For 10 point defects in crystals that contain tungsten, the outward shift of the neighbours, defect formation energy and maximum shift of a host atom were calculated with PET-OMat-S+D3(BJ) in UPET 0.3.1 and are given in the table.

```
crystal    crystal structure                                                     defect  mean outward shift of neighbours (Å)  defect formation energy (eV)  max. shift of a host atom (Å)
WMo3Se3S5               P3m1                 Se vacancy (site 2 of 3), cell of 35 atoms                                  0.01                         2.963                           0.05
WMoTeSe3                P3m1                 Se vacancy (site 1 of 3), cell of 23 atoms                                 -0.05                         3.611                           0.05
W2Mo2SeS7                 Cm                  S vacancy (site 1 of 7), cell of 23 atoms                                 -0.02                         3.575                           0.04
WMoSe2S2                P3m1                  S vacancy (site 4 of 4), cell of 35 atoms                                 -0.03                         3.813                           0.06
WMo3Se8                P-6m2                 Se vacancy (site 3 of 4), cell of 35 atoms                                  0.01                         3.259                           0.08
W5Se4S6                   Cm           Se-on-S antisite (site 4 of 6), cell of 30 atoms                                  0.02                         0.608                           0.03
W2Mo2Se7S               P3m1           W-on-Mo antisite (site 2 of 2), cell of 36 atoms                                  0.00                         0.393                           0.01
WMo3Se2S6               P3m1                 Se vacancy (next to 3 W), cell of 35 atoms                                 -0.03                         2.972                           0.04
W3SeS5                     –  W vacancy (next to 4 S and 2 Se), sheet, cell of 26 atoms                                 -0.03                         5.392                           0.07
W2TeSe3                 P3m1          Se-on-W antisite (next to 6 Se), cell of 24 atoms                                  0.11                         3.915                           0.17
```

- Among the crystals listed, the defect formation energy is highest for the W vacancy in W3SeS5 at 5.392 eV and lowest for the W-on-Mo antisite in W2Mo2Se7S at 0.393 eV.
- Crystals with a higher defect formation energy tend to have a larger maximum shift of a host atom as well.
- This does not hold for the Se vacancy in WMoTeSe3 and the Se vacancy in WMo3Se8. The defect formation energy of the Se vacancy in WMoTeSe3 is higher, 3.611 eV against 3.259 eV, while its maximum shift of a host atom is smaller, 0.05 Å against 0.08 Å.

The energies listed are for neutral defects. Atoms are taken as exchanged with the pure elements.